# Formation energy, density and volume per atom of crystals that contain cobalt

The table lists the formation energy, density and volume per atom of 12 crystals that contain cobalt, calculated with MACE-MPA-0 in MACE 0.3.16. Keep in mind that such calculations do not show whether a crystal can be made. Some of the crystals listed exist only on paper.

| crystal | structure | formation energy (eV/atom) | density (g/cm³) | volume per atom (Å³) |
|---|---|---|---|---|
| Co2CuTe4 | spinel | -0.2076 | 7.408 | 22.15 |
| FeCo2Sn3 | Cmmm | -0.0684 | 8.502 | 17.25 |
| CoNiRuGe6 | C2/m | -0.1520 | 7.508 | 16.08 |
| FeCo4CuS8 | F-43m | -0.4233 | 4.956 | 14.64 |
| Al5CoPt | Cm | -0.3701 | 6.368 | 14.49 |
| Co2NiRuSi8 | Pmmm | -0.4162 | 5.111 | 13.60 |
| AlInCo4Ru2 | R-3m | 0.0637 | 9.120 | 13.19 |
| AlCoPt | I4mm | -0.4795 | 11.844 | 13.13 |
| TiNbCo4 | R-3m | -0.2318 | 8.257 | 12.62 |
| Co2Rh | P-6m2 | 0.0503 | 9.909 | 12.33 |
| Co2NiPd | R-3m | 0.0583 | 9.568 | 12.28 |
| Ta2NbCo9 | P4/mmm | -0.2107 | 11.190 | 12.18 |

Of all entries, Co2CuTe4 has the largest volume per atom (22.15 Å³) and Ta2NbCo9 the smallest volume per atom (12.18 Å³). Compared pair by pair, the crystal whose volume per atom is larger usually has the lower density.

The tendency does not hold for FeCo2Sn3 and Co2NiRuSi8. Although FeCo2Sn3 has a larger volume per atom (17.25 Å³ against 13.60 Å³), its density of 8.502 g/cm³ is higher than the 5.111 g/cm³ of Co2NiRuSi8. FeCo2Sn3 is denser than Co2NiRuSi8 even though its atoms take up more room. The reason is the heavier atoms of FeCo2Sn3, with a mean atomic mass of 88.3 u against 41.9 u. Likewise, the density of Co2CuTe4 is higher than that of FeCo4CuS8 (7.408 g/cm³ against 4.956 g/cm³), even though Co2CuTe4 has the larger volume per atom, 22.15 Å³ against 14.64 Å³. Although Co2CuTe4 has the larger volume per atom, it is the denser of the two. Its atoms are heavier on average, 98.8 u against 43.7 u for FeCo4CuS8.